**The effective electron mass and band gap of crystals that contain germanium**

For this comparison I took 10 crystals that contain germanium and calculated their effective electron mass and band gap with r2SCAN, using VASP. The mean atomic mass is not a result of the calculations. I read it off the formula.

| crystal | electron mass (mₑ) | band gap (eV) | mean atomic mass (u) |
|---|---|---|---|
| Sc4GeO8 (C2/m) | 0.89 | 3.9 | 29.27 |
| Si2GePbO8 (P3) | 0.87 | 2.4 | 38.67 |
| SiGeO4 (P312) | 0.58 | 5.0 | 27.45 |
| Si2GeN4 (P2_1/m) | 0.42 | 4.2 | 26.40 |
| Hf2Zn2GeO8 (C2/m) | 0.40 | 3.3 | 52.95 |
| Hf3GeO8 (Pmmm) | 0.37 | 2.2 | 61.34 |
| HfSiGe2O8 (C2/m) | 0.37 | 3.1 | 39.99 |
| HfTiGe2O6 (P4/mmm) | 0.28 | 1.6 | 46.76 |
| ZrGe5N8 (R-3m) | 0.18 | 1.3 | 40.46 |
| Ge2Bi2Te4S (Cm) | 0.16 | 0.6 | 122.85 |

SiGeO4 has the largest band gap here (5.0 eV), while Ge2Bi2Te4S sits at the other end with 0.6 eV. Crystals with a larger band gap mostly turn out to have a larger effective electron mass as well.

SiGeO4 and Sc4GeO8 break the pattern. With 5.0 eV, SiGeO4 has the larger band gap (against 3.9 eV for Sc4GeO8), while its effective electron mass of 0.58 mₑ is smaller than the 0.89 mₑ of Sc4GeO8. Averaging the band gap gives 3.7 eV for the 4 crystals that contain silicon and 2.1 eV for all the others.